The rows hold 6 crystals of space group I-4m2. Their band gap and effective hole mass are calculated values, obtained with mBJ in VASP. Before these calculations, each structure was relaxed with HSE06. The mean atomic mass was not computed. It is read off the chemical formula.

```
crystal,band gap (eV),mean atomic mass (u),hole mass (mₑ)
Be2Cd3Se4S,2.158,70.32,0.509
LuScNb2O8,4.493,44.48,1.843
LuScTa2O8,5.028,59.15,2.012
ZrHfSiGeO8,5.947,41.54,3.342
Hf2SiGeO8,7.162,48.81,3.362
Zr2SiGeO8,5.725,34.26,3.422
```

At the top for effective hole mass stands Zr2SiGeO8, with 3.422 mₑ. At the bottom stands Be2Cd3Se4S, with 0.509 mₑ. Crystals with a larger effective hole mass tend to have a larger band gap. Compare Zr2SiGeO8 with ZrHfSiGeO8. The effective hole mass is 3.422 mₑ for Zr2SiGeO8 and 3.342 mₑ for ZrHfSiGeO8. The band gap is 5.725 eV and 5.947 eV. So Zr2SiGeO8 has the larger effective hole mass and yet the smaller band gap. The 3 crystals that contain germanium have a mean effective hole mass of 3.375 mₑ. The others average 1.455 mₑ. Whether each of these crystals can be made is not shown by such calculations. Some are purely hypothetical.